Crystals of space group C2/m: band gap and effective hole mass

Below are the band gap and effective hole mass of 12 crystals of space group C2/m. They were calculated, not measured. The method was r2SCAN, and the program was VASP 6.6.1. The geometries come from a prior relaxation with PBE. Mean atomic masses come from the formulas alone. No calculation was needed for them.

```
crystal    band gap (eV)  mean atomic mass (u)  hole mass (mₑ)
BaTi2O5              2.2                  39.1           3.639
TiO2                 3.1                  26.6           3.572
Zr2TiSiO8            1.8                  32.2           2.044
K4AgAuBi2            1.2                 109.9           1.246
Li2AlGaO4            5.3                  21.8           1.196
Cs2LaLuS4            2.6                  88.5           0.814
NaCrSe2              0.9                  58.2           0.464
Sc4GaN5              0.8                  32.0           0.459
Sc2AlN3              0.9                  26.5           0.434
CaMnTe2              1.3                  87.6           0.427
Si2Ge                0.6                  42.9           0.203
Pb6Te5O              0.9                 158.1           0.203
```

In most pairs of crystals, the one with the larger band gap also has the larger effective hole mass. An exception appears with Li2AlGaO4 and BaTi2O5. With 5.3 eV, Li2AlGaO4 has the larger band gap, while BaTi2O5 has 2.2 eV. The effective hole mass of Li2AlGaO4, 1.196 mₑ, is smaller than the 3.639 mₑ of BaTi2O5. Split the table into the 3 crystals that contain titanium and the others. The mean effective hole mass is 3.085 mₑ in the first group. It is 0.605 mₑ in the second.